Table of formation energy, density and volume per atom for crystals of three elements

Calculated values, PBE in VASP: formation energy, density and volume per atom for 17 crystals of three elements, one row per crystal.

| crystal | structure | formation energy (eV/atom) | density (g/cm³) | volume per atom (Å³) |
|---|---|---|---|---|
| V2CO | P4/mmm | -1.0189 | 5.883 | 9.17 |
| Li8IrO6 | P6_3cm | -1.5806 | 3.861 | 9.86 |
| Hf3Al3C5 | P6_3/mmc | -0.6476 | 8.521 | 11.98 |
| RuPbO4 | Cmmm | -0.8702 | 7.928 | 13.00 |
| YScN2 | R-3m | -1.7736 | 5.124 | 13.11 |
| BiAsO4 | P-4m2 | -0.7206 | 7.254 | 13.27 |
| CaZn3O4 | Cm | -1.7466 | 4.565 | 13.65 |
| Mn2ZnPt | P4/mmm | -0.1643 | 10.603 | 14.50 |
| Ti5Ta3Si8 | Pmm2 | -0.4140 | 6.908 | 15.13 |
| HfNbSi4 | Amm2 | -0.4706 | 6.752 | 15.73 |
| ZrHfCu2 | Pmma | -0.1267 | 9.478 | 17.38 |
| Mo6PbS8 | R-3 | -0.6827 | 5.984 | 19.23 |
| InAuO | P4_222 | -0.2652 | 8.371 | 21.67 |
| Sr3LaSi8 | R32 | -0.3805 | 3.722 | 23.29 |
| MgPb2Se3 | P-3m1 | -0.7550 | 6.936 | 26.96 |
| HgPtPb4 | I422 | -0.0349 | 12.481 | 27.15 |
| Sr4Te3Se | Pm-3m | -1.7976 | 4.628 | 36.43 |

Where the formation energy is higher, the density is usually higher too. The rule is not strict. Sr3LaSi8 and RuPbO4 do not fit the trend: formation energy -0.3805 eV/atom against -0.8702 eV/atom, yet density 3.722 g/cm³ against 7.928 g/cm³, so the density of Sr3LaSi8 is lower.